Computed elastic constant C12, elastic constant C33, elastic constant C13 and Young's modulus for a set of crystals that contain titanium

The table lists the elastic constant C12, elastic constant C33, elastic constant C13 and Young's modulus of 10 crystals that contain titanium, calculated with MACE-MPA-0 in MACE.

```json
[
  {"crystal": "TiVAs", "structure": "P4/nmm", "C12 (GPa)": 105.96, "C33 (GPa)": 174.50, "C13 (GPa)": 87, "Young's modulus (GPa)": 133.30},
  {"crystal": "TiAl2Cu", "structure": "P4/mmm", "C12 (GPa)": 79.40, "C33 (GPa)": 189.52, "C13 (GPa)": 100, "Young's modulus (GPa)": 194.50},
  {"crystal": "BaTiSO2", "structure": "P4/mmm", "C12 (GPa)": 131.46, "C33 (GPa)": 189.89, "C13 (GPa)": 48, "Young's modulus (GPa)": 156.90},
  {"crystal": "Sr2TiO4", "structure": "I4/mmm", "C12 (GPa)": 62.77, "C33 (GPa)": 203.33, "C13 (GPa)": 77, "Young's modulus (GPa)": 174.98},
  {"crystal": "TiFePd6", "structure": "P4/mmm", "C12 (GPa)": 141.89, "C33 (GPa)": 241.87, "C13 (GPa)": 136, "Young's modulus (GPa)": 207.96},
  {"crystal": "Ti3CoRuMo", "structure": "P4mm", "C12 (GPa)": 122.56, "C33 (GPa)": 299.61, "C13 (GPa)": 111, "Young's modulus (GPa)": 165.45},
  {"crystal": "TiTaGe", "structure": "I4/mmm", "C12 (GPa)": 162.70, "C33 (GPa)": 309.77, "C13 (GPa)": 104, "Young's modulus (GPa)": 118.41},
  {"crystal": "La3Ti2AlO9", "structure": "P4/mmm", "C12 (GPa)": 136.52, "C33 (GPa)": 315.77, "C13 (GPa)": 138, "Young's modulus (GPa)": 239.61},
  {"crystal": "TiCo4Ge", "structure": "P-6m2", "C12 (GPa)": 170.60, "C33 (GPa)": 355.60, "C13 (GPa)": 122, "Young's modulus (GPa)": 135.59},
  {"crystal": "Zr2HfTiN4", "structure": "P4mm", "C12 (GPa)": 209.66, "C33 (GPa)": 489.25, "C13 (GPa)": 149, "Young's modulus (GPa)": 333.05}
]
```

A higher elastic constant C12 mostly goes with a higher elastic constant C33 in these crystals. The trend does not hold for TiVAs relative to Sr2TiO4: elastic constant C12 105.96 GPa against 62.77 GPa, elastic constant C33 174.50 GPa against 203.33 GPa. The crystal with the higher elastic constant C12 thus has the lower elastic constant C33. Extremes of elastic constant C12: maximum 209.66 GPa (Zr2HfTiN4), minimum 62.77 GPa (Sr2TiO4).